For 12 crystals of three elements, we calculated the basal-plane lattice thermal conductivity at 300 K, Grüneisen parameter and heat capacity at 300 K with PBEsol, using VASP. The results are collected in the table that follows.

```
crystal  structure  basal-plane lattice thermal conductivity at 300 K (W/(m K))  Grüneisen parameter at 300 K  isobaric heat capacity at 300 K (J/(K·mol of atoms))
GaB2Sb3       P3m1                                                        33.71                          0.68                                                 21.11
NaNbS2    P6_3/mmc                                                        18.83                          1.33                                                 22.21
K2PdCl4     P4/mmm                                                         0.61                          1.41                                                 24.99
KSnSb       P6_3mc                                                         2.23                          1.15                                                 24.85
MgZnO2        R-3m                                                        11.50                          1.75                                                 20.44
HgAs2O6      P-31m                                                         9.38                          1.18                                                 18.16
ScBO3         R-3c                                                        15.69                          0.88                                                 16.00
BAsO4          I-4                                                        37.22                          0.44                                                 14.99
GaAlN2      P4/mmm                                                        26.66                          1.96                                                 18.62
NaSrP        P-62m                                                         2.59                          1.41                                                 24.21
NaInSe2       R-3m                                                         2.25                          1.46                                                 24.78
YTlSe2        R-3m                                                         1.73                          1.62                                                 24.89
```

As a rule of thumb, the heat capacity at 300 K runs against the basal-plane lattice thermal conductivity at 300 K here. A crystal whose basal-plane lattice thermal conductivity at 300 K is higher mostly has a heat capacity at 300 K that is lower. Compare GaB2Sb3 and HgAs2O6: the basal-plane lattice thermal conductivity at 300 K is higher for GaB2Sb3 (33.71 W/(m K), against 9.38 W/(m K)), while the heat capacity at 300 K is higher (21.11 J/(K·mol of atoms), against 18.16 J/(K·mol of atoms)).

The tendency does not hold for NaNbS2 and MgZnO2 either. Here NaNbS2 is the crystal with the higher basal-plane lattice thermal conductivity at 300 K, 18.83 W/(m K) as opposed to 11.50 W/(m K), while its heat capacity at 300 K (22.21 J/(K·mol of atoms)) is higher than that of MgZnO2 (20.44 J/(K·mol of atoms)). On average, the basal-plane lattice thermal conductivity at 300 K is 28.87 W/(m K) for the 3 crystals that contain boron and 8.42 W/(m K) for the remaining ones.